### Computed electron affinity and minimum direct gap for sheets that contain chlorine

For 15 sheets that contain chlorine, we calculated the electron affinity and minimum direct gap. The calculations used LDA and were carried out in GPAW 26.7.0. These calculations start from structures relaxed with PBE+D3(BJ).

| crystal | form | electron affinity (eV) | minimum direct gap (eV) |
|---|---|---|---|
| ZrTiN2Cl2 | 2 layers | 5.94 | 1.5 |
| InAgCl4 | 2 layers | 5.09 | 1.7 |
| TiCdCl6 | 2 layers | 6.06 | 1.9 |
| CdHgCl4 | 2 layers | 5.38 | 2.4 |
| AlAgCl4 | 4 layers | 3.98 | 2.8 |
| LiGaCl4 | 2 layers | 4.90 | 3.1 |
| CdCl2 | 5 layers | 4.87 | 3.3 |
| BiClO | single layer | 4.90 | 3.3 |
| ZnCdCl4 | 3 layers | 4.46 | 3.6 |
| ZnCd2Cl6 | 2 layers | 4.49 | 3.7 |
| AlGaCl6 | single layer | 4.35 | 3.8 |
| MgCdCl4 | single layer | 4.14 | 4.1 |
| MgZnCl4 | 2 layers | 3.84 | 4.3 |
| YCl3 | single layer | 3.70 | 4.7 |
| MgCl2 | single layer | 2.58 | 5.8 |

Look down the table, and a pattern appears. A larger minimum direct gap generally goes with a smaller electron affinity. Compare ZnCd2Cl6 with AlAgCl4. The minimum direct gap is 3.7 eV for ZnCd2Cl6 and 2.8 eV for AlAgCl4. The electron affinity is 4.49 eV for ZnCd2Cl6 and 3.98 eV for AlAgCl4. So ZnCd2Cl6 has the larger minimum direct gap but the larger electron affinity. The minimum direct gap is largest for MgCl2 (5.8 eV) and smallest for ZrTiN2Cl2 (1.5 eV).